Calculated minimum direct gaps of crystals that contain gallium

For 7 crystals that contain gallium I have computed the minimum direct gaps with rSCAN, using GPAW. The results are collected in the table below. Before these calculations, I relaxed the structures with a different method, PBE+D3(BJ). The column of mean atomic masses stands apart from the others: its values follow from the composition alone.

| crystal | structure | minimum direct gap (eV) | mean atomic mass (u) |
|---|---|---|---|
| Ga4SeS3 | P3m1 | 1.854 | 57 |
| Ga3InSeS3 | P3m1 | 1.533 | 62 |
| Ga2SeS | R3m | 1.606 | 63 |
| Ga4Se3S | P3m1 | 1.378 | 68 |
| Ga4TeSeS2 | P3m1 | 0.410 | 69 |
| GaInSeS | P-6m2 | 0.980 | 74 |
| Ga4TeSe2S | P3m1 | 0.973 | 75 |

Looking down the table, I see that the crystals with a larger minimum direct gap mostly show a lower mean atomic mass. Consider Ga2SeS and Ga3InSeS3. The minimum direct gap is 1.606 eV for Ga2SeS and 1.533 eV for Ga3InSeS3, so Ga2SeS has the larger minimum direct gap. Its mean atomic mass, however, is higher: 63 u, as against 62 u. No crystal in the table exceeds Ga4SeS3 in minimum direct gap (1.854 eV), and none falls below Ga4TeSeS2 (0.410 eV).